### Calculated elastic constant C44, elastic constant C12 and c-axis phonon-limited resistivity at 300 K of crystals that contain palladium

Calculated values of elastic constant C44, elastic constant C12 and c-axis phonon-limited resistivity at 300 K for 6 crystals that contain palladium follow. Method: r2SCAN. Program: unnamed code.

```json
[
  {"crystal": "InPd", "structure": "CsCl type", "C44 (GPa)": 56, "C12 (GPa)": 121.23, "c-axis phonon-limited resistivity at 300 K (μΩ cm)": 10},
  {"crystal": "PdSb", "structure": "NiAs type", "C44 (GPa)": 45, "C12 (GPa)": 109.34, "c-axis phonon-limited resistivity at 300 K (μΩ cm)": 16},
  {"crystal": "InAuPdSn", "structure": "P3m1", "C44 (GPa)": 44, "C12 (GPa)": 96.29, "c-axis phonon-limited resistivity at 300 K (μΩ cm)": 25},
  {"crystal": "InAuPd2", "structure": "P-3m1", "C44 (GPa)": 54, "C12 (GPa)": 109.75, "c-axis phonon-limited resistivity at 300 K (μΩ cm)": 9},
  {"crystal": "PdPtGe", "structure": "I-4m2", "C44 (GPa)": 51, "C12 (GPa)": 169.32, "c-axis phonon-limited resistivity at 300 K (μΩ cm)": 4},
  {"crystal": "SrPdGe3", "structure": "I4mm", "C44 (GPa)": 39, "C12 (GPa)": 58.63, "c-axis phonon-limited resistivity at 300 K (μΩ cm)": 34}
]
```

Of these crystals, SrPdGe3 has the highest c-axis phonon-limited resistivity at 300 K, at 34 μΩ cm, and PdPtGe the lowest c-axis phonon-limited resistivity at 300 K, at 4 μΩ cm. Elastic constant C12 and c-axis phonon-limited resistivity at 300 K tend to run opposite ways: a higher elastic constant C12 mostly means a lower c-axis phonon-limited resistivity at 300 K. Against this, InPd has a higher elastic constant C12 than InAuPd2 (121.23 GPa against 109.75 GPa) but a higher c-axis phonon-limited resistivity at 300 K (10 μΩ cm against 9 μΩ cm).